**Computed Poisson's ratio, formation energy, bulk modulus and lattice parameter a of selected crystals of space group P3m1 that contain selenium**

The Poisson's ratio, formation energy, bulk modulus and lattice parameter a of 7 crystals of space group P3m1 that contain selenium were computed with VASP, using rev-vdW-DF2, and are shown in the following table.

```
crystal,Poisson's ratio,formation energy (eV/atom),bulk modulus (GPa),a (Å)
Ge3Te2Se,0.2164,-0.147,38,4.1317
In2TeSe,0.2678,-0.369,24,4.2157
W3MoTe3Se5,0.1982,-0.378,47,3.3864
Ga2TeSe,0.2455,-0.419,27,3.9628
Al2TeSe,0.2470,-0.526,27,3.9361
TiSeS,0.2145,-1.319,38,3.4493
Hf2Se3S,0.2127,-1.442,36,3.7043
```

Crystals with a higher bulk modulus mostly have a lower Poisson's ratio. The tendency does not hold for Ge3Te2Se and Hf2Se3S. With 38 GPa against 36 GPa, Ge3Te2Se has the higher bulk modulus, but with 0.2164 against 0.2127, its Poisson's ratio is higher.

Going down a group in the series Al2TeSe 0.2470, Ga2TeSe 0.2455, In2TeSe 0.2678, the Poisson's ratio does not change in one direction throughout. No crystal in the table exceeds the Poisson's ratio of In2TeSe, which is 0.2678, and none falls below that of W3MoTe3Se5, which is 0.1982.